### Calculated density, mean nearest-neighbour distance and band gap of crystals of three elements

For 16 crystals of three elements we ran r2SCAN+rVV10 calculations in the unnamed code. The table shows the resulting density, mean nearest-neighbour distance and band gap.

| crystal | density (g/cm³) | mean nearest-neighbour distance (Å) | band gap (eV) |
|---|---|---|---|
| LaSnO (P4/nmm) | 6.556 | 2.62 | 0.0 |
| Hf3N2O3 (Cmcm) | 9.160 | 2.08 | 3.7 |
| W3MoSe8 (P-6m2) | 8.567 | 2.53 | 1.0 |
| WPbO4 (I4_1/a) | 8.521 | 1.92 | 3.5 |
| Cd4HgTe5 (I-4) | 6.178 | 2.82 | 0.8 |
| InNiSb (half-Heusler) | 8.272 | 2.68 | 0.0 |
| Zn3Ni3Ge2 (Pmm2) | 8.577 | 2.49 | 0.0 |
| AuPdSn8 (C222) | 8.550 | 2.80 | 0.0 |
| Ga2AsN (Cm) | 5.902 | 2.08 | 0.8 |
| TiAl2Ir (I4/mmm) | 8.457 | 2.66 | 0.0 |
| TiTaAl2 (P2/m) | 7.036 | 2.82 | 0.0 |
| Mo2Te3Se (P3m1) | 7.439 | 2.66 | 0.7 |
| In2GeTe4 (R3m) | 6.442 | 2.89 | 0.0 |
| Ga3As2P (Imm2) | 4.985 | 2.39 | 1.4 |
| ScIn3O6 (R3) | 6.504 | 2.10 | 2.8 |
| C4S3Br4 (P-1) | 3.122 | 1.72 | 1.5 |

Among these crystals, In2GeTe4 has the largest mean nearest-neighbour distance (2.89 Å) and C4S3Br4 the smallest (1.72 Å). Crystals with a larger mean nearest-neighbour distance tend to have a smaller band gap, though not in every case. The tendency does not hold for Cd4HgTe5 and LaSnO. The mean nearest-neighbour distance of Cd4HgTe5 is 2.82 Å and that of LaSnO is 2.62 Å, but the band gap of Cd4HgTe5 (0.8 eV) is larger than that of LaSnO (0.0 eV). The mean nearest-neighbour distance of Ga2AsN (2.08 Å) is very close to that of ScIn3O6 (2.10 Å). Their band gap, 0.8 eV and 2.8 eV, is clearly different.